### Computed electron affinity and minimum direct gap: films with (001) faces

Below are electron affinity and minimum direct gap of 10 films with (001) faces, all computed with LDA using VASP.

```
crystal        crystal structure                     film  electron affinity (eV)  minimum direct gap (eV)
BaCO3(001)                  Pnma                   17.7 Å                    0.74                      3.7
LiF(001)               rock salt                   17.6 Å                    0.86                      7.2
Ba2SnO4(001)                   –  13 Å, Ba at the surface                    1.44                      2.7
ZrHfO4(001)               P2_1/c                    5.3 Å                    3.53                      3.5
SrPb2S3(001)                   –   9 Å, Pb at the surface                    3.76                      1.0
ScTaO4(001)                 P2/c                   10.1 Å                    3.79                      3.2
WPbO4(001)                I4_1/a                    8.7 Å                    4.27                      3.0
AlGaInN3(001)               P2_1                    4.9 Å                    4.77                      1.3
TiO2(001)               I4_1/amd                   14.2 Å                    5.14                      1.8
Ga2O3(001)                  C2/m                    5.6 Å                    5.54                      1.5
```

Of all entries, LiF(001) has the largest minimum direct gap, at 7.2 eV, and SrPb2S3(001) the smallest, at 1.0 eV. Broadly, a crystal with a larger minimum direct gap has a smaller electron affinity. One case against the tendency is TiO2(001) versus SrPb2S3(001): minimum direct gap 1.8 eV against 1.0 eV, but electron affinity 5.14 eV against 3.76 eV, so the electron affinity of TiO2(001) is larger.